We calculated lattice parameter a, formation energy, density and density of states near the Fermi level for 6 crystals of space group P-6m2 that contain carbon. The method was LAK and the program was VASP 6.6.1. The results are collected in the table below.

| crystal | a (Å) | formation energy (eV/atom) | density (g/cm³) | DOS within 0.2 eV of the Fermi level (states/eV per atom) |
|---|---|---|---|---|
| Nb5C2N3 | 3.019 | −0.88 | 7.730 | 0.4 |
| Ti4AlSiC2 | 3.073 | −0.77 | 4.127 | 0.4 |
| Ti4AlGaC2 | 3.089 | −0.78 | 4.601 | 0.3 |
| Ti4AlGeC2 | 3.094 | −0.78 | 4.709 | 0.4 |
| Ti4AlSnC2 | 3.140 | −0.72 | 5.085 | 0.3 |
| Ti4AlPbC2 | 3.169 | −0.63 | 6.167 | 0.3 |

On the whole, a larger lattice parameter a goes with a higher formation energy in this table. A few crystals may not follow this. Not every pair fits. Compare Ti4AlGeC2 (lattice parameter a 3.094 Å, formation energy −0.78 eV/atom) with Ti4AlSiC2 (lattice parameter a 3.073 Å, formation energy −0.77 eV/atom). The lattice parameter a is larger for Ti4AlGeC2, and yet the formation energy is lower. Ti4AlPbC2 has the largest lattice parameter a in the table, 3.169 Å. At the other end, Nb5C2N3 has the smallest lattice parameter a, 3.019 Å.